# Debye temperature, maximum zone-centre phonon frequency without LO shift and minimum optical phonon frequency for a set of crystals that contain bismuth

The Debye temperature, maximum zone-centre phonon frequency without LO shift and minimum optical phonon frequency given below were computed for 11 crystals that contain bismuth at the LDA level, with SIESTA used for all runs.

```
crystal   structure  elastic Debye temperature (K)  max. phonon at Γ, no LO shift (cm⁻¹)  min. optical phonon at Γ (cm⁻¹)
LiBiO3         R-3c                            417                                   612                           -191.8
BiSbSe3        C2/m                            187                                   186                            -49.6
In2BiAs       P-4m2                            176                                   199                             31.8
GaInBiAs        R3m                            205                                   240                             35.7
Mg2CdBi2      P-3m1                            114                                   215                             51.1
AlGaBiP        Pmm2                            268                                   392                             55.9
CsNa2Bi     Heusler                            155                                   132                             56.6
CaMg2Bi2      P-3m1                            229                                   241                             61.4
In3BiO6          R3                            365                                   595                            113.5
LiBiO3          R3c                            424                                   592                            148.0
NaBiO3          R3c                            387                                   604                            151.8
```

- The lowest Debye temperature is obtained for Mg2CdBi2 (114 K) and the highest Debye temperature for LiBiO3 (R3c) (424 K).
- A higher Debye temperature mostly goes together with a higher maximum zone-centre phonon frequency without LO shift in this table.
- An exception is found for BiSbSe3 and Mg2CdBi2: BiSbSe3 has the higher Debye temperature of the two (187 K against 114 K), yet its maximum zone-centre phonon frequency without LO shift is lower (186 cm⁻¹ against 215 cm⁻¹).

In the table above, imaginary phonon frequencies are listed as negative numbers. Where such a frequency appears, the structure is not stable in the form given.